### Densities of states near the Fermi level of crystals of space group I4/mmm

The table lists the densities of states near the Fermi level of 13 crystals of space group I4/mmm, calculated with PBEsol in CP2K 2026.2. The structures had been relaxed beforehand with PBE. The mean atomic mass is not a calculated result but follows from the formula.

| crystal | mean atomic mass (u) | DOS within 0.2 eV of the Fermi level (states/eV per atom) |
|---|---|---|
| Li3AuBr4 | 67.2 | 0.089 |
| WSi2 | 80.0 | 0.092 |
| Co2NiSi6 | 38.3 | 0.256 |
| Hf5CN4 | 96.0 | 0.286 |
| Ni2RuSi6 | 43.0 | 0.304 |
| ZrHf3N4 | 85.3 | 0.304 |
| Hf2TiN3 | 74.5 | 0.334 |
| Al4In | 44.5 | 0.430 |
| LaRu2Si2 | 79.4 | 0.442 |
| LaRu2As2 | 98.2 | 0.516 |
| Pt3W | 192.3 | 0.714 |
| Al2Co2Cu | 47.1 | 0.715 |
| Ni3Cu | 59.9 | 1.268 |

Here the density of states near the Fermi level does not follow the mean atomic mass in any obvious way. In this set, the density of states near the Fermi level is highest for Ni3Cu (1.268 states/eV per atom) and lowest for Li3AuBr4 (0.089 states/eV per atom).